## Table of band gap and Grüneisen parameter for crystals that contain niobium

Calculations with r2SCAN in VASP give the band gap and Grüneisen parameter listed below for 7 crystals that contain niobium.

| crystal | structure | band gap (eV) | Grüneisen parameter at 300 K |
|---|---|---|---|
| NbInO4 | P2/c | 3.75 | 0.9 |
| NbGaO4 | P2/c | 3.57 | 1.1 |
| NbAl | Cmmm | 0.00 | 1.5 |
| NbW | Fd-3m | 0.00 | 1.7 |
| NbAlO4 | P2/c | 3.68 | 1.0 |
| ScNbO4 | P2/c | 3.98 | 0.8 |
| NbPtSi | Pnma | 0.00 | 2.2 |

On the whole, a larger Grüneisen parameter goes together with a smaller band gap in this table.